Ionisation energy, electron affinity and band gap across films with (11-20) faces

Computed with PBEsol (SIESTA): ionisation energy, electron affinity and band gap for 12 films with (11-20) faces. Relaxation was done separately, with PBE.

```
crystal          crystal structure             film  ionisation energy (eV)  electron affinity (eV)  band gap (eV)
CaZn2Sb2(11-20)              P-3m1            9.0 Å                    3.98                     3.1            0.9
SrCd2Sb2(11-20)              P-3m1            4.8 Å                    4.41                     3.0            1.4
Ge2Sn(11-20)                  P3m1  8.6 Å, H-capped                    4.45                     3.8            0.7
SnGeSiC(11-20)                 R3m            7.5 Å                    4.47                     4.3            0.2
SiGe3(11-20)                   R3m  6.0 Å, H-capped                    4.59                     3.2            1.4
InBPN(11-20)                   R3m            6.8 Å                    4.86                     4.3            0.6
Si2GeSn(11-20)                 R3m  4.1 Å, H-capped                    5.00                     3.0            2.0
GaInP2(11-20)                  R3m            8.1 Å                    5.27                     3.9            1.4
Ga2PN(11-20)                  P3m1            5.3 Å                    5.38                     4.4            1.0
MgZrO3(11-20)                  R3c            5.3 Å                    6.12                     1.9            4.3
YAlO3(11-20)                  R-3c            8.0 Å                    6.35                     2.5            3.9
ScAlO3(11-20)                  R3c           10.2 Å                    6.68                     2.9            3.8
```

The band gap and the electron affinity tend to move in opposite directions: larger band gap, smaller electron affinity. GaInP2(11-20) and CaZn2Sb2(11-20) go against this: GaInP2(11-20) has the larger band gap (1.4 eV vs 0.9 eV), yet its electron affinity is larger (3.9 eV vs 3.1 eV). At 4.3 eV, the band gap of MgZrO3(11-20) is the largest here. The band gap of SnGeSiC(11-20), 0.2 eV, is the smallest.